**Titanium vacancies: outward shift of the neighbours, maximum shift of a host atom and defect formation energy**

We calculated the outward shift of the neighbours, maximum shift of a host atom and defect formation energy of 8 titanium vacancies with SevenNet-l3i5+D3(BJ) in SevenNet 0.13.0, and the table summarizes the results.

\begin{tabular}{lrrrrr}
\hline
crystal & crystal structure & defect & mean outward shift of neighbours (Å) & max. shift of a host atom (Å) & defect formation energy (eV) \\
\hline
Hf4TiSe10 & P-3m1 & Ti vacancy, cell of 59 atoms & 0.02 & 1.0 & 4.61 \\
Ba4Ti2PtO10 & Cmce & Ti vacancy, cell of 33 atoms & 0.16 & 0.4 & 12.56 \\
TiSn2Se5S & P3m1 & Ti vacancy, cell of 35 atoms & -0.06 & 0.4 & 5.30 \\
MgTiO3 & R-3 & Ti vacancy, cell of 39 atoms & 0.22 & 0.3 & 15.00 \\
BaSrTi2O6 & Imm2 & Ti vacancy, cell of 29 atoms & 0.14 & 0.2 & 14.29 \\
TiO2 & P4\_2/mnm & Ti vacancy, cell of 23 atoms & 0.10 & 0.2 & 5.55 \\
Ti2Si3C5 & R3m & Ti vacancy (site 1 of 2), cell of 39 atoms & 0.05 & 0.2 & 6.12 \\
SrTiO3 & cubic perovskite & Ti vacancy, cell of 39 atoms & 0.07 & 0.1 & 14.81 \\
\hline
\end{tabular}

Looking at the outward shift of the neighbours column, the largest value is 0.22 Å for the Ti vacancy in MgTiO3 and the smallest is -0.06 Å for the Ti vacancy in TiSn2Se5S. The defect formation energy and the outward shift of the neighbours tend to go together in this table: a higher defect formation energy usually comes with a larger outward shift of the neighbours.

Compare the Ti vacancy in SrTiO3 with the Ti vacancy in Ba4Ti2PtO10. Although the Ti vacancy in SrTiO3 has the higher defect formation energy (14.81 eV versus 12.56 eV), its outward shift of the neighbours of 0.07 Å is smaller than the 0.16 Å of the Ti vacancy in Ba4Ti2PtO10. Of the crystals in the table, 5 contain oxygen. Their mean outward shift of the neighbours is 0.14 Å, while the others average 0.00 Å.

All defects considered here are neutral. Their energies refer to exchange of atoms with the pure elements.